The table below lists the density and volume per atom of 10 crystals that contain lead, as calculated with PET-OMAD-S in UPET 0.3.1. The mean atomic mass is taken from the chemical formula and does not depend on the calculations. Some of these crystals exist only on paper, and calculations like these cannot show whether all of them can be made.

```
crystal                mean atomic mass (u)  density (g/cm³)  volume per atom (Å³)
Pb2TeSe (Pmma)                          155            8.188                  31.5
HgSn2Pb2Te5 (P4mm)                      149            8.121                  30.5
Y5Pb3 (P6_3/mcm)                        133            7.791                  28.4
Pb4SeS3 (Pm-3m)                         125            7.885                  26.4
SiGe2Pb (F-43m)                          95            6.060                  26.1
SiPb (rock salt)                        118            8.113                  24.1
La2PbS4 (I-42d)                          88            6.172                  23.6
GeSnPb5C5 (Cm)                          107            9.033                  19.7
NbCoPb (half-Heusler)                   120           11.121                  17.9
Ag2SnPbO4 (P-6m2)                        76            7.636                  16.5
```

As a broad tendency, the crystals with a larger volume per atom are also the ones with a higher mean atomic mass, though not in every case. The tendency does not hold for SiGe2Pb and NbCoPb. Here the crystal with the larger volume per atom is SiGe2Pb (26.1 Å³ against 17.9 Å³), but the mean atomic mass of SiGe2Pb (95 u) is lower than that of NbCoPb (120 u). Among all entries, Pb2TeSe shows the largest volume per atom and Ag2SnPbO4 the smallest volume per atom, with values of 31.5 Å³ and 16.5 Å³ respectively.